The table below gives the lattice parameter c and Fermi velocity of 6 crystals of space group Pmmn, calculated with r2SCAN in VASP 6.6.1.

| crystal | c (Å) | mean Fermi velocity (×10⁵ m/s) |
|---|---|---|
| CoSi | 4.76 | 4.23 |
| AlCu | 5.13 | 8.82 |
| AlSb | 4.05 | 7.19 |
| NiSi | 4.67 | 6.11 |
| AlAg | 5.50 | 9.97 |
| PdSi | 4.99 | 7.70 |

There is a general tendency for the Fermi velocity to be higher where the lattice parameter c is larger. This does not hold for CoSi and AlSb. The lattice parameter c of CoSi is larger, at 4.76 Å against 4.05 Å, but its Fermi velocity is lower, at 4.23 ×10⁵ m/s against 7.19 ×10⁵ m/s.